For 9 crystals of three elements we calculated the degree of spin polarisation near the Fermi level and density of states near the Fermi level with PBEsol, using VASP, and collected the results in the table below. The atomic positions and cell shapes were taken from a prior relaxation with PBE. The column with the mean atomic mass was not calculated. It is simply worked out from the chemical formula.

```
crystal           degree of spin polarisation (%)  mean atomic mass (u)  DOS within 0.2 eV of the Fermi level (states/eV per atom)
TiFeO3 (Cmcm)                                 100                 30.34                                                      0.449
TiVO4 (Cmmm)                                   99                 27.13                                                      0.483
VGeO4 (Cmmm)                                   90                 31.26                                                      0.500
BaTi3O6 (P4/mmm)                               61                 37.69                                                      0.427
Mn2SiGe (P2_1)                                 36                 52.65                                                      0.744
ZrV3N4 (Cmmm)                                  28                 37.51                                                      0.709
FeReAs (P-62m)                                 23                105.66                                                      0.724
VGe2B (R3m)                                    22                 51.75                                                      0.820
MnFe4Co3 (Cmmm)                                 6                 56.89                                                      0.647
```

Across the table, a higher degree of spin polarisation near the Fermi level tends to go with a lower mean atomic mass. Compare TiFeO3 with TiVO4. Although TiFeO3 has the higher degree of spin polarisation near the Fermi level (100 %, against 99 %), its mean atomic mass of 30.34 u is higher than the 27.13 u of TiVO4. The highest degree of spin polarisation near the Fermi level here is that of TiFeO3, 100 %, and the lowest is that of MnFe4Co3, 6 %. Of the crystals in the table, 4 contain oxygen. Their degree of spin polarisation near the Fermi level averages 88 %, while the other crystals average 23 %.